# Results for crystals that contain aluminium: bulk modulus and c-axis Drude plasma energy

Below are bulk modulus and c-axis Drude plasma energy of 6 crystals that contain aluminium, all computed with PBE using VASP.

| crystal | bulk modulus (GPa) | c-axis Drude plasma energy (eV) |
|---|---|---|
| NbAlRu2 (P4/mmm) | 221.5 | 2.461 |
| Al2CoRu (P4/mmm) | 188.5 | 4.775 |
| ScAl2Ru3 (P-3m1) | 178.9 | 3.829 |
| Al2CuAg (R3m) | 95.6 | 7.236 |
| Al3NiPt (P3m1) | 140.4 | 4.360 |
| AlNi (CsCl type) | 159.2 | 7.129 |

The highest bulk modulus belongs to NbAlRu2 (221.5 GPa), the lowest to Al2CuAg (95.6 GPa). Where the c-axis Drude plasma energy is higher, the bulk modulus is usually lower.

This does not hold for Al2CoRu and ScAl2Ru3. Although Al2CoRu has the higher c-axis Drude plasma energy (4.775 eV against 3.829 eV), its bulk modulus of 188.5 GPa is higher than the 178.9 GPa of ScAl2Ru3. Al2CuAg and AlNi have nearly the same c-axis Drude plasma energy (7.236 eV, 7.129 eV) but clearly different bulk moduli (95.6 GPa, 159.2 GPa). For the 3 entries that contain ruthenium, the mean bulk modulus comes to 196.3 GPa, compared with 131.7 GPa for the rest.